Calculations with PBEsol, carried out in Quantum ESPRESSO, provided the maximum gap near the Fermi level and defect formation energy of the 8 hydrogen interstitials in crystals that contain oxygen given in the table.

| crystal | crystal structure | defect | max. gap near the Fermi level (eV) | defect formation energy (eV) |
|---|---|---|---|---|
| YNbO4 | P2/c | H interstitial, cell of 25 atoms | 3.286 | 1.6 |
| LaCuSO | P4/nmm | H interstitial, +1% biaxial strain in the (001) plane, cell of 33 atoms | 1.402 | 2.1 |
| LiTaO3 | R3c | H interstitial, cell of 41 atoms | 3.481 | 1.2 |
| ZrHfO4 | I4_1/a | H interstitial, cell of 25 atoms | 3.719 | 2.7 |
| ZnO | wurtzite | H interstitial, cell of 37 atoms | 0.659 | 1.0 |
| ScAl2GaO6 | R3 | H interstitial, cell of 41 atoms | 3.581 | 2.8 |
| SiSn3O8 | Cmmm | H interstitial, cell of 25 atoms | 1.324 | 0.9 |
| SiO2 | P4_32_12 | H interstitial, cell of 25 atoms | 3.373 | 2.4 |

The maximum gaps near the Fermi level and defect formation energies in the table are broadly correlated: crystals with a larger maximum gap near the Fermi level mostly show a higher defect formation energy. Counter to this tendency, the defect formation energy of the H interstitial in LiTaO3 (1.2 eV) is lower than that of the H interstitial in LaCuSO (2.1 eV), even though the maximum gap near the Fermi level of the H interstitial in LiTaO3 is larger (3.481 eV vs 1.402 eV). Of the crystals listed, the H interstitial in ZrHfO4 has the largest maximum gap near the Fermi level (3.719 eV) and the H interstitial in ZnO the smallest maximum gap near the Fermi level (0.659 eV).

Only neutral defects were considered, with energies referenced to the pure elements as the source and sink of atoms.